Calculated maximum atomic spin moments of crystals that contain oxygen

The following table contains the maximum atomic spin moments of 10 crystals that contain oxygen. These values were obtained by calculation with HSE06, run in VASP 6.6.1. Relaxation of the crystal structures had been carried out beforehand with PBEsol. The mean atomic mass given in the table was not a result of the calculations but followed from the chemical formula.

| crystal | max. spin moment of an atom (μB) | mean atomic mass (u) |
|---|---|---|
| Gd2CuO4 (I4/mmm) | 6.84 | 63.15 |
| NbFeSn2O6 (P4/mmm) | 4.24 | 48.22 |
| TiFeO3 (R3c) | 3.71 | 30.34 |
| MnO2 (Pnnm) | 2.83 | 28.98 |
| MnZnO3 (I4/mcm) | 2.81 | 33.66 |
| Li2FeO3 (C2/m) | 1.98 | 19.62 |
| HfTi2VO8 (P-1) | 0.98 | 37.76 |
| CaCeSbO (P4/nmm) | 0.95 | 79.49 |
| RbTiSeO (Pmm2) | 0.86 | 57.08 |
| SrNiO2 (Cmcm) | 0.00 | 44.58 |

Within this table, the mean atomic mass showed no consistent dependence on the maximum atomic spin moment. No crystal in the table exceeded Gd2CuO4 in maximum atomic spin moment (6.84 μB), and none fell below SrNiO2 (0.00 μB).